**Table of change in volume per atom and distance to the site's neighbours, point defects in crystals that contain sulfur**

Scope: 15 point defects in crystals that contain sulfur. Quantities: change in volume per atom and distance to the site's neighbours. All were calculated with PET-OMat-S in UPET 0.3.1.

```
crystal,crystal structure,defect,change in volume (%),mean distance to neighbours (Å)
La3AgSiS7,P6_3,3.57% P,0.1,2.158
MgZnCd2S2O2,Amm2,"P-doped, cell of 32 atoms",0.1,2.294
Zn3Al2S6,R3,4.17% P,1.0,2.311
B2TeS2,I4_1md,"Sb-doped, cell of 30 atoms",3.4,2.317
MgZn2CdS4,R3m,"Al-doped, cell of 32 atoms",-0.1,2.320
Cd3Hg2SeS4,I-4m2,"Zn-doped, cell of 30 atoms",-1.7,2.390
CdSO4,Pmn2_1,"Ag-doped, cell of 24 atoms",0.3,2.402
Mn2SeS,R-3m,"P-doped, cell of 28 atoms",-4.4,2.461
Zn4SeS3,Amm2,"Cl-doped, cell of 32 atoms",-0.1,2.590
MgS,NiAs type,"Li-doped, cell of 36 atoms",-0.6,2.623
Cd2SeS,P3m1,"Bi-doped, cell of 36 atoms",1.9,2.817
Sn2SeS3,Imm2,"Cl-doped, cell of 24 atoms",1.4,2.819
Cd5HgTe3S3,P3m1,11.1% Bi,0.4,2.863
SnPbTeS,R3m,14.3% Cl,0.1,3.252
Sr4Se3S,R-3m,"I-doped, cell of 32 atoms",1.9,3.291
```

Sb-doped B2TeS2 has the largest change in volume per atom in the table, at 3.4 %. P-doped Mn2SeS has the smallest, at −4.4 %. Knowing the change in volume per atom of a crystal in this table does not help predict its distance to the site's neighbours.